The table lists the band gaps of 7 crystals of space group Cmcm that contain sulfur, calculated with r2SCAN+rVV10 in VASP. The mean atomic mass is not a result of the calculations. It follows from the chemical formula.

\begin{tabular}{lrr}
\hline
crystal & band gap (eV) & mean atomic mass (u) \\
\hline
MgS & 3.4 & 28 \\
Ge3SO6 & 3.2 & 35 \\
Sn3SO6 & 2.7 & 48 \\
PbS & 1.3 & 120 \\
CdS & 0.8 & 72 \\
ZnS & 0.6 & 49 \\
SnS & 0.3 & 75 \\
\hline
\end{tabular}

The band gap ranges from 0.3 eV for SnS to 3.4 eV for MgS. The table shows a tendency for the mean atomic mass and the band gap to vary in opposite directions. Contrary to this tendency, the band gap of PbS (1.3 eV) is larger than that of ZnS (0.6 eV), even though the mean atomic mass of PbS (120 u) is higher than that of ZnS (49 u).